I calculated the volume per atom, density and formation energy of 15 crystals that contain selenium with MACE-MPA-0, using MACE 0.3.16, and the values are collected in the table below. The column with the mean atomic mass is taken from the formula, not from the calculations. Calculations of this kind do not tell us whether all of these crystals can actually be made, and some of them exist only on paper.

\begin{tabular}{lrrrrr}
\hline
crystal & structure & mean atomic mass (u) & volume per atom (Å³) & density (g/cm³) & formation energy (eV/atom) \\
\hline
ZrSe2 & P4\_2/nmc & 83 & 24.3 & 5.67 & -1.060 \\
ZnH2SeO5 & C2/c & 25 & 11.4 & 3.65 & -1.145 \\
BaTiSe3 & P4mm & 84 & 26.6 & 5.27 & -1.432 \\
CoNiSeS & P-6m2 & 57 & 14.1 & 6.71 & -0.218 \\
Hg2TeSe & R-3m & 152 & 27.1 & 9.32 & -0.047 \\
MgZn2Se3 & Immm & 65 & 19.8 & 5.48 & -0.690 \\
Cd5SeS4 & Imm2 & 77 & 27.0 & 4.73 & -0.641 \\
Mg3Zn2Se5 & Immm & 60 & 20.2 & 4.92 & -0.909 \\
Mg3SiSe & P3m1 & 36 & 22.6 & 2.64 & -0.326 \\
ZnIn2Se4 & Aem2 & 87 & 28.5 & 5.08 & -0.601 \\
Zn4CdSe5 & I-4m2 & 77 & 24.9 & 5.12 & -0.702 \\
Pb3Te2Se & C2/m & 159 & 33.7 & 7.86 & -0.472 \\
AlGaIn2Se6 & Cm & 80 & 25.4 & 5.22 & -0.559 \\
MgZn3Se4 & Cm & 67 & 24.6 & 4.52 & -0.848 \\
SnPb3Se4 & Pm-3m & 132 & 29.6 & 7.41 & -0.537 \\
\hline
\end{tabular}

- The density ranges from 2.64 g/cm³ for Mg3SiSe up to 9.32 g/cm³ for Hg2TeSe.
- As far as I can see, density and mean atomic mass tend to rise together here.
- Compare CoNiSeS with ZnIn2Se4. The density of CoNiSeS is 6.71 g/cm³, that of ZnIn2Se4 5.08 g/cm³, but the mean atomic mass of CoNiSeS, 57 u, is lower than that of ZnIn2Se4, 87 u.
- Although the atoms of ZnIn2Se4 are heavier than those of CoNiSeS, each takes up more room (28.5 Å³ against 14.1 Å³), and that is why ZnIn2Se4 is the less dense of the two.
- Among the 4 crystals that contain magnesium, the mean density is 4.39 g/cm³, compared with 6.00 g/cm³ for the remaining ones.